**Surface energy and electron affinity for a set of films that contain arsenic**

Calculations with PBEsol in Quantum ESPRESSO were carried out for 15 films that contain arsenic, and the resulting surface energy and electron affinity are collected in the table.

```
crystal             crystal structure    film  surface energy (J/m²)  electron affinity (eV)
Al5AsP2N2(11-20)                  R3m   3.6 Å                  0.343                     3.7
Li3As(111)                 Cu3Au type   4.5 Å                  0.454                     4.1
Al5As4P(100)                      I-4   4.5 Å                  1.003                     4.9
Ga2In2SbAs3(010)                   Cm   4.2 Å                  0.404                     3.7
Ga3As2N(11-20)                   P3m1   7.5 Å                  0.295                     4.3
In5As2P3(11-20)                   R3m   6.3 Å                  0.658                     4.6
GaIn4As4P(11-20)                  R3m   6.3 Å                  0.606                     4.6
Ga3SbAsP(010)                      Cm   6.1 Å                  0.694                     4.9
Al2GaIn2As5(11-20)                R3m   6.2 Å                  0.670                     4.8
GaIn2As3(010)                      Cc  19.0 Å                  0.600                     4.4
AlGaAsN(11-20)                   P3m1   3.5 Å                  0.223                     3.2
In3SbAs2(11-20)                  P3m1   8.8 Å                  0.458                     4.0
Al2Ga2InAs5(11-20)                R3m   4.1 Å                  0.561                     3.7
Al3In2AsP4(11-20)                 R3m   4.0 Å                  0.656                     3.8
Al2B2SbAs3(010)                    Cm   3.7 Å                  0.587                     4.0
```

A larger electron affinity mostly goes together with a higher surface energy in this table. Exceptions exist, such as Ga3As2N(11-20) compared with Al2Ga2InAs5(11-20). The electron affinity of Ga3As2N(11-20) (4.3 eV) is larger than that of Al2Ga2InAs5(11-20) (3.7 eV), but its surface energy (0.295 J/m²) is lower than 0.561 J/m². Averaged over the 3 crystals that contain nitrogen, the electron affinity comes to 3.7 eV, while the other crystals give a mean of 4.3 eV.